**Calculated mean nearest-neighbour distance, density and formation energy of crystals that contain hafnium**

The table lists the mean nearest-neighbour distance, density and formation energy of 12 crystals that contain hafnium, calculated with PET-OMat-S in UPET 0.3.1. Mean atomic masses follow directly from the formulas and are not calculation results.

| crystal | mean nearest-neighbour distance (Å) | density (g/cm³) | formation energy (eV/atom) | mean atomic mass (u) |
|---|---|---|---|---|
| Hf3Ti2N5 (I4/mmm) | 2.20 | 10.6 | −1.7864 | 70.1 |
| ZrHf2Ti3C2N4 (Amm2) | 2.17 | 8.4 | −1.4967 | 56.0 |
| ZrHfN (Cmmm) | 2.25 | 9.9 | −1.3019 | 94.6 |
| HfSnS4 (I4_1/a) | 2.49 | 5.5 | −0.8307 | 70.9 |
| HfTaNbC3 (P-3m1) | 2.26 | 11.6 | −0.7531 | 81.4 |
| HfVB2 (Pmn2_1) | 2.09 | 9.4 | −0.7002 | 62.8 |
| HfNb2VC4 (R3m) | 2.21 | 8.7 | −0.6033 | 57.9 |
| HfV3C4 (C2/m) | 2.08 | 8.0 | −0.5336 | 47.4 |
| ZrHfNi6 (P-6m2) | 2.53 | 10.0 | −0.4951 | 77.7 |
| HfTiMo2Si4 (C2/m) | 2.54 | 7.1 | −0.3579 | 66.3 |
| HfZnCd (Imma) | 2.85 | 10.4 | −0.0123 | 118.8 |
| HfSi4Ge5 (Cm) | 2.44 | 4.6 | 0.1741 | 65.4 |

The mean atomic mass is usually higher where the mean nearest-neighbour distance is larger. Exceptions exist. One is HfTiMo2Si4, whose mean nearest-neighbour distance of 2.54 Å is larger than the 2.25 Å of ZrHfN, while its mean atomic mass of 66.3 u is lower than the 94.6 u of ZrHfN. HfZnCd has the largest mean nearest-neighbour distance (2.85 Å) and HfV3C4 the smallest mean nearest-neighbour distance (2.08 Å).